This table records the maximum shift of a host atom and outward shift of the neighbours obtained for 11 point defects in crystals that contain gallium. All values were calculated with PET-OMat-S in UPET 0.3.1.

```
crystal	crystal structure	defect	max. shift of a host atom (Å)	mean outward shift of neighbours (Å)
GaSe	–	Ga vacancy, sheet, cell of 35 atoms	1.202	-0.65
Ga2Se3	Cc	Ga vacancy (site 2 of 2), cell of 29 atoms	1.018	-0.36
AlGa4Sb3As2	R3m	Ga vacancy (site 1 of 4), cell of 29 atoms	0.426	-0.15
AlGaIn2Sb4	P3m1	In vacancy (site 2 of 2), cell of 31 atoms	0.410	-0.38
AlGa2In3P6	Pm	In vacancy (site 3 of 3), cell of 23 atoms	0.328	-0.18
GaInN2	P3m1	Ga vacancy (site 1 of 2), cell of 31 atoms	0.272	0.25
GaAlAs2	Cm	Al vacancy (site 1 of 3), cell of 23 atoms	0.271	-0.10
Y3AlGaN5	Cm	Y vacancy (site 3 of 3), cell of 29 atoms	0.247	0.17
Ga4InSbP4	R3m	In-on-Ga antisite (site 2 of 4), cell of 30 atoms	0.136	0.13
GaAlP2	P-4m2	Ga vacancy (site 2 of 2), cell of 23 atoms	0.092	-0.08
ScAlGa2N4	P3m1	Al-on-Ga antisite (site 1 of 2), cell of 32 atoms	0.056	-0.05
```

Outward shift of the neighbours and maximum shift of a host atom tended to move in opposite directions: where the outward shift of the neighbours was larger, the maximum shift of a host atom was mostly smaller. The Ga vacancy in GaInN2 and the Ga vacancy in GaAlP2 did not follow this tendency. The Ga vacancy in GaInN2 had the larger outward shift of the neighbours of the two (0.25 Å against −0.08 Å), but its maximum shift of a host atom of 0.272 Å was larger than the 0.092 Å of the Ga vacancy in GaAlP2. At 1.202 Å, the Ga vacancy in GaSe showed the largest maximum shift of a host atom of the table. The Al-on-Ga antisite in ScAlGa2N4 showed the smallest maximum shift of a host atom, at 0.056 Å.